For 17 films that contain indium, the minimum direct gap and ionisation energy come from calculations with LAK in VASP 6.6.1. The table collects them. Relaxation of the structures was done earlier, with r2SCAN.

| crystal | crystal structure | film | minimum direct gap (eV) | ionisation energy (eV) |
|---|---|---|---|---|
| NbInO4(001) | P2/c | 10.3 Å | 3.23 | 7.076 |
| Al2GaIn2P5(11-20) | R3m | 4.0 Å | 2.66 | 6.056 |
| NaInSe2(11-20) | R-3m | 7.9 Å | 2.52 | 5.746 |
| GaInP2(11-20) | P3m1 | 8.0 Å | 2.38 | 5.775 |
| In2O3(0001) | R-3c | 12.1 Å | 1.98 | 6.462 |
| Al2GaInN4(010) | Cm | 8.1 Å | 1.96 | 5.663 |
| GaInAs2(11-20) | P3m1 | 8.3 Å | 1.70 | 5.387 |
| AlInSbP(11-20) | P3m1 | 6.4 Å | 1.45 | 5.351 |
| AlIn2As3(010) | Imm2 | 18.9 Å | 1.44 | 5.253 |
| AlIn2Sb3(11-20) | P3m1 | 9.1 Å | 1.39 | 4.848 |
| InAs(110) | zinc blende | 10.7 Å | 1.14 | 5.165 |
| Al2InBi2As(010) | Cm | 8.9 Å | 1.09 | 4.596 |
| InSb(110) | zinc blende | 6.9 Å | 1.03 | 4.747 |
| Al3GaInP5(11-20) | R3m | 5.9 Å | 1.03 | 5.822 |
| In3SbAsP(100) | Imm2 | 6.5 Å | 0.95 | 4.877 |
| Al2Ga3InSb6(010) | Cm | 19.7 Å | 0.87 | 4.763 |
| InBiTe2(11-20) | R-3m | 9.0 Å | 0.53 | 4.127 |

As a tendency, the minimum direct gap is larger in crystals whose ionisation energy is higher. Compare Al3GaInP5(11-20) with AlInSbP(11-20). The ionisation energy is 5.822 eV for Al3GaInP5(11-20) and 5.351 eV for AlInSbP(11-20). The minimum direct gap is 1.03 eV for Al3GaInP5(11-20) and 1.45 eV for AlInSbP(11-20), so it is smaller for the crystal with the higher ionisation energy. The 5 crystals that contain antimony have a mean ionisation energy of 4.917 eV. The others have a mean of 5.594 eV.